Copper-doped crystals with their calculated change in volume per atom, distance to the site's neighbours and substitution energy

For each of 19 copper-doped crystals, the table shows the change in volume per atom, distance to the site's neighbours and substitution energy. These figures were computed with PET-OMat-S, using UPET 0.3.1.

```
crystal,crystal structure,defect,change in volume (%),mean distance to neighbours (Å),substitution energy (eV)
Mg14ZnGa,Amm2,"Cu-doped, cell of 32 atoms",-2.351,3.029,0.1
AgAu3,Cu3Au type,"Cu-doped, cell of 32 atoms",-0.997,2.883,0.2
LiAl2AgPd4,R-3m,"Cu-doped, cell of 32 atoms",-1.364,2.822,-0.4
ZnAl3,Cu3Au type,"Cu-doped, cell of 32 atoms",-1.203,2.793,-0.2
Pt3Rh,P4/mmm,"Cu-doped, +2.4% biaxial strain in the (001) plane, cell of 32 atoms",-0.539,2.750,-0.2
ZrHfTi2S8,Pm,"Cu-doped, cell of 24 atoms",1.470,2.697,4.8
MnGaNi,P6_3/mmc,"Cu-doped, cell of 36 atoms",-0.151,2.690,0.3
Pt4Si3Ge,Pm,"Cu-doped, cell of 32 atoms",-0.555,2.668,1.2
LiGa2Ni,Heusler,"Cu-doped, cell of 32 atoms",0.876,2.608,0.7
CoSi,P2_13,"Cu-doped, cell of 32 atoms",0.419,2.563,1.4
ScNi2,cubic Laves,"Cu-doped, cell of 24 atoms",0.647,2.448,0.4
CaCo2As2,I4/mmm,"Cu-doped, cell of 25 atoms",0.682,2.409,0.5
MnB2,P6/mmm,"Cu-doped, cell of 24 atoms",1.592,2.293,2.7
Zr2HfTiO8,Pm,"Cu-doped, cell of 48 atoms",1.508,2.176,8.7
Mg2Zn3O5,R-3m,"Cu-doped, cell of 40 atoms",-0.093,2.167,1.9
KMgF3,cubic perovskite,"Cu-doped, cell of 35 atoms",0.785,2.073,6.3
Sr3CrN3,P6_3/m,"Cu-doped, cell of 28 atoms",-2.639,2.062,2.8
CdAl2O4,spinel,"Cu-doped, cell of 28 atoms",-2.504,2.019,1.4
Mg2Zn5O7,R3m,"Cu-doped, cell of 42 atoms",-0.197,2.013,2.5
```

Among these crystals, Cu-doped Mg14ZnGa has the largest distance to the site's neighbours (3.029 Å) and Cu-doped Mg2Zn5O7 the smallest distance to the site's neighbours (2.013 Å). The substitution energy mostly runs against the distance to the site's neighbours. A larger distance to the site's neighbours usually comes with a lower substitution energy. Compare Cu-doped ZrHfTi2S8 with Cu-doped CaCo2As2. With 2.697 Å against 2.409 Å, Cu-doped ZrHfTi2S8 has the larger distance to the site's neighbours. Its substitution energy, however, is higher, at 4.8 eV against 0.5 eV. Compare Cu-doped Zr2HfTiO8 and Cu-doped Mg2Zn3O5. Their distances to the site's neighbours nearly match at 2.176 Å and 2.167 Å, while their substitution energies are 8.7 eV and 1.9 eV. The defects carry no charge. Atoms removed or added are exchanged with the pure elements.